The table below lists change in volume per atom and distance to the site's neighbours for 12 point defects in crystals that contain silicon. All values are calculated, using PET-MAD-S 1.6 in UPET.

```
crystal,crystal structure,defect,change in volume (%),mean distance to neighbours (Å)
Si2GeSn3N8,Pm,"Ga-doped, cell of 28 atoms",-3.0,1.9085
WSi2,I4/mmm,11.1% V,-0.8,2.5688
Si,diamond,3.12% P,-0.7,2.3403
Si11Sn,Cm,"P-doped, cell of 36 atoms",-0.5,2.4348
Si7Ge,Amm2,"As-doped, cell of 32 atoms",-0.2,2.4258
Co3NiSi3Ge,R3,"Ga-doped, cell of 32 atoms",-0.1,2.5638
Si6GeC,R3,"Ga-doped, cell of 32 atoms",-0.1,2.3001
Cs2SiSe4,C2/m,"Ga-doped, cell of 28 atoms",0.0,2.4146
Pt2MoSi3,Pmc2_1,"Al-doped, cell of 24 atoms",0.3,2.6225
HfTiSi4,Amm2,5% Ga,0.5,2.6678
NbSi5Ge3C3,P3m1,8.33% N,1.0,2.1030
WSiC2,P3m1,"Ga-doped, cell of 48 atoms",1.0,1.9968
```

I looked for a relation between distance to the site's neighbours and change in volume per atom. In this table there isn't a clear one. For distance to the site's neighbours, HfTiSi4 with 5% Ga is at the top with 2.6678 Å. Ga-doped Si2GeSn3N8 is at the bottom with 1.9085 Å. I split the table. The 3 crystals that contain carbon average 2.1333 Å in distance to the site's neighbours. The remaining ones average 2.4385 Å.